Formation energy, net spin moment per atom outside the frozen 4f shells and volume per atom of crystals that contain tin from calculation

The following table gives the formation energy, net spin moment per atom outside the frozen 4f shells and volume per atom for 7 crystals that contain tin. These values come from PBE calculations carried out in VASP.

\begin{tabular}{lrrr}
\hline
crystal & formation energy (eV/atom) & net moment per atom, without frozen 4f (μB) & volume per atom (Å³) \\
\hline
DyFe6Sn6 (Cmcm) & -0.11 & 1.0 & 17.51 \\
TbMn6Sn6 (P6/mmm) & -0.12 & 1.0 & 17.82 \\
PrMn6In2Sn4 (P6/mmm) & -0.02 & 0.0 & 18.65 \\
Pr4V7Ge4Sn2 (C2/m) & -0.29 & 0.1 & 21.10 \\
ErNiSn4 (Cmmm) & -0.33 & 0.0 & 23.40 \\
Pr3Mg2NiSn4 (Cmcm) & -0.54 & 0.0 & 26.02 \\
Sm6CoNiSn (Immm) & -0.31 & 0.0 & 26.94 \\
\hline
\end{tabular}

Where the volume per atom is larger, the net spin moment per atom outside the frozen 4f shells is usually smaller. Pr4V7Ge4Sn2 departs from this trend. Its volume per atom is larger than that of PrMn6In2Sn4 (21.10 Å³ against 18.65 Å³), yet its net spin moment per atom outside the frozen 4f shells is larger (0.1 μB against 0.0 μB). The 3 crystals that contain nickel have a mean volume per atom of 25.45 Å³, compared with 18.77 Å³ for the others.